# Calculated effective hole mass, band gap and effective electron mass of crystals of space group R-3m that contain germanium

Here we collect calculated values of the effective hole mass, band gap and effective electron mass for 7 crystals of space group R-3m that contain germanium. Every value comes from LDA calculations run in VASP.

| crystal | hole mass (mₑ) | band gap (eV) | electron mass (mₑ) |
|---|---|---|---|
| SiGe | 0.15 | 0.3 | 0.2 |
| Ge5SnN8 | 0.81 | 1.5 | 0.2 |
| HfGe5N8 | 0.47 | 1.1 | 0.2 |
| ZrGe5N8 | 0.46 | 1.0 | 0.2 |
| RbKGe2O3 | 0.22 | 1.1 | 0.3 |
| ZnGeN2 | 0.62 | 0.8 | 0.4 |
| ZrGeO4 | 0.97 | 1.8 | 0.9 |

The band gap and the effective hole mass tend to rise together: a larger band gap mostly goes with a larger effective hole mass. One case running against this is RbKGe2O3, whose band gap (1.1 eV) exceeds that of ZnGeN2 (0.8 eV) while its effective hole mass (0.22 mₑ) is smaller than that of ZnGeN2 (0.62 mₑ). The band gap ranges from 0.3 eV for SiGe up to 1.8 eV for ZrGeO4.